# Elastic constant C13, elastic constant C33 and volume per atom across crystals that contain sulfur

Each row is one of 9 crystals that contain sulfur, with its calculated elastic constant C13, elastic constant C33 and volume per atom. The method was Stillinger-Weber, and the program was LAMMPS 22 Jul 2025.

\begin{tabular}{lrrrr}
\hline
crystal & structure & C13 (GPa) & C33 (GPa) & volume per atom (Å³) \\
\hline
Cd3TeS2 & I-4m2 & 38.29 & 88.8 & 27.6 \\
Cd2Hg2TeS3 & P3m1 & 38.32 & 99.2 & 26.9 \\
ZnCd2HgS4 & P-4m2 & 49.37 & 102.6 & 23.5 \\
Cd6TeSe2S3 & P3m1 & 30.77 & 105.5 & 27.1 \\
Cd6TeSeS4 & R3 & 30.09 & 108.7 & 26.7 \\
Zn5CdS6 & P3m1 & 59.04 & 124.8 & 20.6 \\
Zn2HgS3 & P3m1 & 63.39 & 126.1 & 21.5 \\
Zn2Cd3Se2S3 & R3m & 37.70 & 127.3 & 24.0 \\
Zn3Cd2HgS6 & P3m1 & 53.64 & 130.6 & 22.2 \\
\hline
\end{tabular}

Volume per atom and elastic constant C33 run in opposite directions, as a rule. A larger volume per atom mostly comes with a lower elastic constant C33. Cd6TeSeS4 and ZnCd2HgS4 go against this. Cd6TeSeS4 has the larger volume per atom (26.7 Å³ against 23.5 Å³) but the higher elastic constant C33 (108.7 GPa against 102.6 GPa). The highest elastic constant C33 belongs to Zn3Cd2HgS6 (130.6 GPa), and the lowest elastic constant C33 to Cd3TeS2 (88.8 GPa). The crystals that contain tellurium, 4 of them, have a mean elastic constant C33 of 100.5 GPa. For those that do not, it is 122.3 GPa.